**Electron affinity and minimum direct gap for a set of films with (001) faces that contain oxygen**

Listed here are 6 films with (001) faces that contain oxygen with their electron affinity and minimum direct gap, calculated with HSE06@PBE in GPAW. All structures were first relaxed with r2SCAN.

```
crystal      crystal structure    film  electron affinity (eV)  minimum direct gap (eV)
BeO(001)              P4_2/mnm  10.8 Å                   1.201                    7.114
MgO(001)             rock salt   6.3 Å                   1.436                    5.064
BaO2(001)               I4/mmm  10.1 Å                   1.621                    4.108
HfO2(001)             P4_2/mnm   6.4 Å                   1.853                    5.837
SiGeO4(001)               P2_1   7.0 Å                   4.537                    4.897
GeO2(001)             P4_12_12  12.6 Å                   5.339                    4.062
```

The minimum direct gap is largest for BeO(001) and smallest for GeO2(001). The minimum direct gap tends to fall as the electron affinity rises. Compare HfO2(001) and MgO(001). The electron affinity is 1.853 eV for HfO2(001) and 1.436 eV for MgO(001). The minimum direct gap of HfO2(001), 5.837 eV, is nevertheless larger than that of MgO(001), 5.064 eV.